The densities of states near the Fermi level of crystals of the NiAs type

None of the numbers in this table were measured. They are the densities of states near the Fermi level of 7 crystals of the NiAs type, computed with WC in GPAW 26.7.0. The crystal structures used here had been relaxed beforehand with a different method, r2SCAN. One column is different in kind: the mean atomic mass is simply worked out from the formula of each crystal.

```json
[
  {"crystal": "InBi", "mean atomic mass (u)": 161.9, "DOS within 0.2 eV of the Fermi level (states/eV per atom)": 0.58},
  {"crystal": "PdTe", "mean atomic mass (u)": 117.0, "DOS within 0.2 eV of the Fermi level (states/eV per atom)": 0.49},
  {"crystal": "MoN", "mean atomic mass (u)": 55.0, "DOS within 0.2 eV of the Fermi level (states/eV per atom)": 0.48},
  {"crystal": "GaAs", "mean atomic mass (u)": 72.3, "DOS within 0.2 eV of the Fermi level (states/eV per atom)": 0.43},
  {"crystal": "BAs", "mean atomic mass (u)": 42.9, "DOS within 0.2 eV of the Fermi level (states/eV per atom)": 0.32},
  {"crystal": "BeTe", "mean atomic mass (u)": 68.3, "DOS within 0.2 eV of the Fermi level (states/eV per atom)": 0.16},
  {"crystal": "SiC", "mean atomic mass (u)": 20.0, "DOS within 0.2 eV of the Fermi level (states/eV per atom)": 0.10}
]
```

There is a general tendency in the table for a higher density of states near the Fermi level to go along with a higher mean atomic mass. Compare MoN and GaAs: the density of states near the Fermi level is higher for MoN (0.48 states/eV per atom, against 0.43 states/eV per atom), while the mean atomic mass is lower (55.0 u, against 72.3 u). Of all the crystals in the table, InBi has the highest density of states near the Fermi level, at 0.58 states/eV per atom, and SiC has the lowest, at 0.10 states/eV per atom.